Crystals of space group I4mm that contain oxygen and their lattice parameter c, volume per atom and density of states near the Fermi level

For 6 crystals of space group I4mm that contain oxygen we calculated the lattice parameter c, volume per atom and density of states near the Fermi level with vdW-DF-cx in SIESTA, and the table collects those values.

| crystal | c (Å) | volume per atom (Å³) | DOS within 0.2 eV of the Fermi level (states/eV per atom) |
|---|---|---|---|
| NbWO5 | 9.1977 | 18.3 | 0.3 |
| InBiSeO2 | 12.1892 | 17.8 | 0.2 |
| WMoO5 | 8.8641 | 17.5 | 0.4 |
| ZrNbPb2O6 | 8.2091 | 13.8 | 0.4 |
| KLaIrO4 | 12.6027 | 13.8 | 0.5 |
| KLuIrO4 | 12.0904 | 12.9 | 0.7 |

The density of states near the Fermi level spans from 0.2 states/eV per atom for InBiSeO2 up to 0.7 states/eV per atom for KLuIrO4. There's a tendency here in the other direction. Where the volume per atom is larger, the density of states near the Fermi level is usually lower. Not every crystal fits, though. NbWO5 has a volume per atom of 18.3 Å³ against 17.8 Å³ for InBiSeO2, but its density of states near the Fermi level, at 0.3 states/eV per atom, is higher than the 0.2 states/eV per atom of InBiSeO2.